Table of volume per atom and density for crystals of four elements

Using CP2K with PBE+D3(BJ), I obtained volume per atom and density for 15 crystals of four elements. These are listed in the table. The column with the mean atomic mass comes from the formulas, not from the calculations.

```
crystal              mean atomic mass (u)  volume per atom (Å³)  density (g/cm³)
CdSnTeSe (Pmm2)                     109.4                 28.19            6.445
CuAgAs2Te2 (Pmn2_1)                  96.1                 26.75            5.965
AlBAsN (P-6m2)                       31.7                 14.92            3.526
RbNaSn2I6 (P4/mmm)                  110.7                 49.20            3.737
Cs2InAgI6 (Fm-3m)                   125.0                 41.90            4.954
MgZnSn2O6 (R3)                       42.3                 11.76            5.975
Li2AgHF2 (P-3m1)                     26.8                 10.07            4.420
Ca12SiGe3O4 (Pmm2)                   39.5                 20.89            3.143
Al2GaAsP2 (P3m1)                     43.4                 21.16            3.408
MgCdSn2O6 (R3)                       47.0                 12.54            6.224
Cs6Cu2SO (P-3m1)                     97.3                 46.25            3.492
Mg2GeSnO4 (Pm)                       38.0                 15.16            4.161
AlIn6Sb3As4 (Imm2)                   98.6                 30.63            5.348
Ga5Sb3AsP (R3m)                      82.0                 26.11            5.214
Sb2SeSI2 (Pmn2_1)                   101.4                 30.24            5.568
```

Of all the crystals, RbNaSn2I6 has the largest volume per atom, at 49.20 Å³, and Li2AgHF2 has the smallest, at 10.07 Å³. On the whole, a higher mean atomic mass goes with a larger volume per atom in this table. An exception is CdSnTeSe: its mean atomic mass (109.4 u) is higher than that of Cs6Cu2SO (97.3 u), yet its volume per atom (28.19 Å³) is smaller than that of Cs6Cu2SO (46.25 Å³). I record a further deviation for MgCdSn2O6 relative to Ca12SiGe3O4: the mean atomic mass of MgCdSn2O6 (47.0 u) is higher than that of Ca12SiGe3O4 (39.5 u), whereas the volume per atom of MgCdSn2O6 (12.54 Å³) is smaller than that of Ca12SiGe3O4 (20.89 Å³). The mean atomic mass hardly separates CdSnTeSe from RbNaSn2I6 (109.4 u against 110.7 u). The volume per atom, however, does: 28.19 Å³ for CdSnTeSe, 49.20 Å³ for RbNaSn2I6. The 3 crystals that contain iodine have a mean volume per atom of 40.45 Å³. The others have a mean of 22.04 Å³.